Computed Fermi velocity, formation energy and density of states near the Fermi level for a set of crystals of the Cu3Au type

The Fermi velocity, formation energy and density of states near the Fermi level in this table belong to 11 crystals of the Cu3Au type and result from calculations with PBEsol in SIESTA. Note the difference in origin: the calculations give the other values, while the formula gives the mean atomic mass.

```
crystal  mean atomic mass (u)  mean Fermi velocity (×10⁵ m/s)  formation energy (eV/atom)  DOS within 0.2 eV of the Fermi level (states/eV per atom)
InAu3                   176.4                           11.98                      −0.124                                                        0.3
MnPt3                   160.0                            3.92                      −0.336                                                        0.8
AuPt3                   195.6                            4.11                       0.068                                                        1.0
Cd3Ni                    99.0                            8.24                       0.096                                                        0.4
YAl3                     42.5                            7.95                      −0.461                                                        0.3
Zr3Cd                    96.5                            2.83                      −0.116                                                        0.9
VCo3                     56.9                            2.76                      −0.223                                                        0.9
Sc3Al                    40.5                            2.39                      −0.258                                                        1.4
ScNi3                    55.3                            2.16                      −0.420                                                        1.0
Sc3Sn                    63.4                            1.98                      −0.467                                                        1.9
VMn3                     53.9                            3.62                       0.056                                                        1.5
```

InAu3 has the highest Fermi velocity in the table, 11.98 ×10⁵ m/s, and Sc3Sn has the lowest, 1.98 ×10⁵ m/s. The density of states near the Fermi level and the Fermi velocity mostly move in opposite directions: where the density of states near the Fermi level is higher, the Fermi velocity is usually lower. VMn3 and ScNi3 go against the tendency. The density of states near the Fermi level of VMn3 is higher (1.5 states/eV per atom, compared with 1.0 states/eV per atom), and still its Fermi velocity is higher: 3.62 ×10⁵ m/s compared with 2.16 ×10⁵ m/s. Split the table into the 3 crystals that contain scandium and the rest. The mean Fermi velocity is 2.18 ×10⁵ m/s in the first group and 5.68 ×10⁵ m/s in the second.